## Bulk modulus and elastic constant C44 across a set of crystals of space group R-3m that contain nitrogen

This table covers 11 crystals of space group R-3m that contain nitrogen. For each crystal it gives bulk modulus and elastic constant C44. The values come from PET-MAD-S 1.6 calculations run in UPET.

| crystal | bulk modulus (GPa) | C44 (GPa) |
|---|---|---|
| Zr5C2N3 | 216.1 | 172.23 |
| Y4GaN5 | 157.8 | 91.84 |
| Hf5SiN8 | 215.9 | 71.71 |
| Li2Pt3SN8 | 154.2 | 59.93 |
| GeSn5N8 | 187.8 | 91.69 |
| ScVN2 | 256.4 | 180.84 |
| Zr3Hf2N5 | 214.5 | 171.14 |
| Nb5C2N3 | 263.7 | 137.14 |
| Ti6NbN7 | 256.0 | 185.75 |
| ZrAlN2 | 239.1 | 133.02 |
| Hf5CN4 | 224.5 | 179.41 |

- The bulk modulus and the elastic constant C44 mostly rise together. Where the bulk modulus is higher, the elastic constant C44 is usually higher too.
- Nb5C2N3 and Hf5CN4 are an example of an exception. Although the bulk modulus of Nb5C2N3 is higher, at 263.7 GPa against 224.5 GPa, its elastic constant C44 is lower, at 137.14 GPa against 179.41 GPa.
- The bulk modulus is almost equal for Hf5SiN8 (215.9 GPa) and Zr3Hf2N5 (214.5 GPa). The elastic constant C44, however, is 71.71 GPa for the first and 171.14 GPa for the second.
- The elastic constant C44 is highest for Ti6NbN7 (185.75 GPa) and lowest for Li2Pt3SN8 (59.93 GPa).